Table of minimum direct gap and ionisation energy for films that contain zinc

For 9 films that contain zinc, the table gives the minimum direct gap and ionisation energy as calculated with r2SCAN+D4 in the unnamed code. Structures were not relaxed with the method used here but earlier, with r2SCAN.

```
crystal,crystal structure,film,minimum direct gap (eV),ionisation energy (eV)
HgZnTe2(11-20),R3m,4.4 Å,2.012,5.445
ZnHgTeSe(11-20),P3m1,8.5 Å,1.524,5.484
MgZn3Cd2O6(10-10),P31m,5.1 Å,1.795,5.823
MgZn2Cd3O6(10-10),P31m,5.1 Å,1.731,6.004
Zn2BeSe2S(11-20),P3m1,7.6 Å,3.038,6.148
ZnSe(11-20),wurtzite,6.1 Å,2.807,6.178
ZnCd2S3(100),C2,6.0 Å,2.353,6.220
MgZnSe2(11-20),P3m1,8.3 Å,2.983,6.301
MgZn4S5(100),Imm2,7.6 Å,3.196,6.399
```

On the whole, the minimum direct gap is larger where the ionisation energy is higher. Against this tendency, MgZn2Cd3O6(10-10) has a higher ionisation energy than HgZnTe2(11-20) (6.004 eV against 5.445 eV) and still a smaller minimum direct gap (1.731 eV against 2.012 eV). A second exception involves ZnCd2S3(100) and Zn2BeSe2S(11-20). ZnCd2S3(100) has the higher ionisation energy (6.220 eV against 6.148 eV), yet its minimum direct gap of 2.353 eV is smaller than the 3.038 eV found for Zn2BeSe2S(11-20). Averaged over the 3 crystals that contain sulfur, the minimum direct gap is 2.862 eV, compared with 2.142 eV for the rest. MgZn4S5(100) has the largest minimum direct gap in the table, 3.196 eV, and ZnHgTeSe(11-20) the smallest, 1.524 eV.